The volume per atom and band gap given here for 9 crystals that contain oxygen were obtained by calculation, with PBEsol as the method and Quantum ESPRESSO as the code. The mean atomic mass listed here is derived from the formula, not computed by the workflow.

```
crystal     structure  volume per atom (Å³)  mean atomic mass (u)  band gap (eV)
WGe3Pb3O12         R3                  17.1                    64           3.63
HfSiGeO6           P1                  15.9                    42           4.46
WMoO6          P2_1/m                  13.9                    47           0.15
CuScO2          P-6m2                  12.0                    35           0.00
ReO3           P6_322                  11.3                    59           0.00
MgAlInO4         Imma                  11.1                    33           2.67
Na2BeSiO4          Pc                  10.8                    18           4.54
NbVO4         P-42_1m                  10.8                    35           0.00
MgNiO2         P4/mmm                   8.9                    29           0.00
```

For most pairs of crystals in the table, the one whose mean atomic mass is higher also has the larger volume per atom. One exception is ReO3 compared with HfSiGeO6. Although the mean atomic mass of ReO3 is higher, at 59 u against 42 u, its volume per atom of 11.3 Å³ is smaller than the 15.9 Å³ of HfSiGeO6. The largest volume per atom in this set belongs to WGe3Pb3O12 (17.1 Å³), and the smallest volume per atom belongs to MgNiO2 (8.9 Å³).